**Lead-doped crystals compared by change in volume per atom, distance to the site's neighbours and substitution energy**

Here we collect calculated change in volume per atom, distance to the site's neighbours and substitution energy for 8 lead-doped crystals. The calculations used PBE+D3(BJ) and were run in Quantum ESPRESSO 7.5.

| crystal | crystal structure | defect | change in volume (%) | mean distance to neighbours (Å) | substitution energy (eV) |
|---|---|---|---|---|---|
| SbI4 | Imma | Pb-doped, cell of 30 atoms | 1.37 | 3.210 | -0.459 |
| BiSbTe2Se | R3m | Pb-doped, cell of 35 atoms | 0.31 | 3.100 | -0.053 |
| InTe | P6_3/mmc | Pb-doped, −1.2% biaxial strain in the (0001) plane, cell of 32 atoms | 0.22 | 2.988 | 0.887 |
| AuBr | P4_2/ncm | Pb-doped, −1.6% biaxial strain in the (001) plane, cell of 32 atoms | 2.10 | 2.960 | -0.219 |
| Sb4SeS5 | Cm | Pb-doped, cell of 30 atoms | -0.06 | 2.927 | -0.166 |
| GaInSe2 | P-6m2 | Pb-doped, cell of 32 atoms | 1.14 | 2.834 | 1.416 |
| Al2GaB3P3N3 | P-62m | Pb-doped, cell of 36 atoms | 1.10 | 2.100 | 4.169 |
| AlBPN | P-6m2 | Pb-doped, cell of 36 atoms | 1.16 | 2.067 | 4.305 |

For this set of crystals, the substitution energy does not follow the change in volume per atom in any obvious way. The mean change in volume per atom is 0.46 % for the 3 crystals that contain selenium and 1.19 % for all others. Looking at the change in volume per atom column, the largest value is 2.10 % for Pb-doped AuBr and the smallest is -0.06 % for Pb-doped Sb4SeS5. Pb-doped GaInSe2 and Pb-doped AlBPN have nearly the same change in volume per atom (1.14 % and 1.16 %) but clearly different substitution energies: 1.416 eV and 4.305 eV. Each defect is neutral, and its energy is taken relative to the pure elements with which atoms are exchanged.